This table gives the band gaps of 11 crystals that contain oxygen. The values come from LDA+U calculations run in SIESTA 5.4.2. A prior relaxation with HSE06 provided the structures for these calculations. The mean atomic mass was taken from the formula, not from the calculations.

```
crystal,structure,band gap (eV),mean atomic mass (u)
BaCaTi2O6,Pmm2,2.6,36.9
SrNiO3,P6_3mc,1.5,38.9
ZrNiO3,R-3,2.9,39.6
Sr2TiO4,I4/mmm,2.3,41.0
TiSnO3,P4mm,1.5,42.9
Ba2CaTi4PbO12,Fmm2,2.7,45.3
Ti2SnPbO6,I4mm,1.7,51.8
Ti3Pb2O8,C2/m,2.2,52.8
BaTi2PbO6,Pmm2,2.5,53.6
PbTiO3,P4mm,2.3,60.6
BiFeO3,R3c,2.1,62.6
```

For the 3 crystals that contain barium, the band gap averages 2.6 eV. For all others it averages 2.1 eV. The band gap and the mean atomic mass show no clear relation in this table.